Table of density of states near the Fermi level, density and mean nearest-neighbour distance for crystals of two elements

Below are calculated values of density of states near the Fermi level, density and mean nearest-neighbour distance for 12 crystals of two elements. The calculations used WC in Quantum ESPRESSO.

```
crystal              DOS within 0.2 eV of the Fermi level (states/eV per atom)  density (g/cm³)  mean nearest-neighbour distance (Å)
CaGa6 (Pm-3m)                                                              0.2             3.70                               2.5960
Al3Cu (P4/mmm)                                                             0.3             4.08                               2.6389
NiSi (P2_13)                                                               0.3             6.42                               2.3486
AlSb (I-4m2)                                                               0.4             5.42                               2.8177
TiN (zinc blende)                                                          0.4             4.34                               1.9735
CaAl2 (cubic Laves)                                                        0.5             2.49                               2.9699
WN (WC type)                                                               0.5            16.17                               2.1896
VC (rock salt)                                                             0.5             5.96                               2.0626
RuO2 (rutile)                                                              0.6             7.12                               1.9368
CaPt2 (cubic Laves)                                                        0.7            12.93                               2.8483
LaPd5 (P6/mmm)                                                             0.8            10.26                               2.7402
ZrZn2 (cubic Laves)                                                        1.2             7.66                               2.7199
```

The highest density of states near the Fermi level here is 1.2 states/eV per atom, for ZrZn2. The lowest is 0.2 states/eV per atom, for CaGa6. Crystals with a higher density of states near the Fermi level mostly have a higher density as well. The tendency has exceptions. CaAl2 and NiSi do not fit the tendency. The density of states near the Fermi level is 0.5 states/eV per atom for CaAl2 and 0.3 states/eV per atom for NiSi. The density is 2.49 g/cm³ for CaAl2 and 6.42 g/cm³ for NiSi, so the density of CaAl2 is lower.